Defect formation energy and maximum shift of a host atom in a set of selenium interstitials

What follows is a table of defect formation energy and maximum shift of a host atom for 8 selenium interstitials, computed with PET-MAD-S 1.6 in UPET.

```
crystal        crystal structure                                                                       defect  defect formation energy (eV)  max. shift of a host atom (Å)
In2CuAgTe2Se2                 C2                                            Se interstitial, cell of 33 atoms                           1.2                            1.3
Rb2Li2SeS                 P2_1/m                                            Se interstitial, cell of 25 atoms                           1.0                            1.3
Zn2TeSe                      R3m  Se interstitial, +0.5% biaxial strain in the (0001) plane, cell of 29 atoms                           1.8                            1.2
Zn2Cd2SeS3                    Pm                                            Se interstitial, cell of 33 atoms                           1.6                            1.1
Sn3Te2Se                   P-3m1                                            Se interstitial, cell of 25 atoms                           1.5                            1.0
GeSnSeS                      R3m                                            Se interstitial, cell of 29 atoms                           1.5                            1.0
CuSe2                       Pnnm                                            Se interstitial, cell of 25 atoms                           2.4                            0.7
YSe                    rock salt                                            Se interstitial, cell of 33 atoms                           6.0                            0.4
```

For the Se interstitial in Rb2Li2SeS the defect formation energy is 1.0 eV, the lowest in the set, whereas the Se interstitial in YSe reaches 6.0 eV, the highest. Mostly, the crystals with a higher defect formation energy show a smaller maximum shift of a host atom. Not every crystal follows the trend. For the Se interstitial in Zn2TeSe the defect formation energy is 1.8 eV, higher than the 1.5 eV of the Se interstitial in Sn3Te2Se, and still its maximum shift of a host atom (1.2 Å) is larger than that of the Se interstitial in Sn3Te2Se (1.0 Å).

Energies refer to neutral defects, with atoms exchanged with the pure elements.